Mean nearest-neighbour distance, transverse speed of sound and longitudinal speed of sound of crystals of space group C2/m that contain selenium

The following values of the mean nearest-neighbour distance, transverse speed of sound and longitudinal speed of sound refer to 7 crystals of space group C2/m that contain selenium and were obtained from PBE calculations performed with VASP.

```
crystal,mean nearest-neighbour distance (Å),transverse speed of sound (km/s),longitudinal speed of sound (km/s)
Pb5Te4Se,3.20,1.758,3.0
Pb6SeS5,2.99,1.990,3.5
Sb4Te3Se3,2.90,1.418,2.4
Mg3SnPb2Se6,2.86,2.182,3.9
Mg3Sn2PbSe6,2.85,2.265,4.1
Mg4ZnSe5,2.72,2.963,5.1
LiPSe2,2.41,1.826,3.0
```

Crystals with a higher transverse speed of sound tend, on the whole, to have a higher longitudinal speed of sound as well. At the upper end of the transverse speed of sound values stands Mg4ZnSe5, with 2.963 km/s. At the lower end stands Sb4Te3Se3, with 1.418 km/s.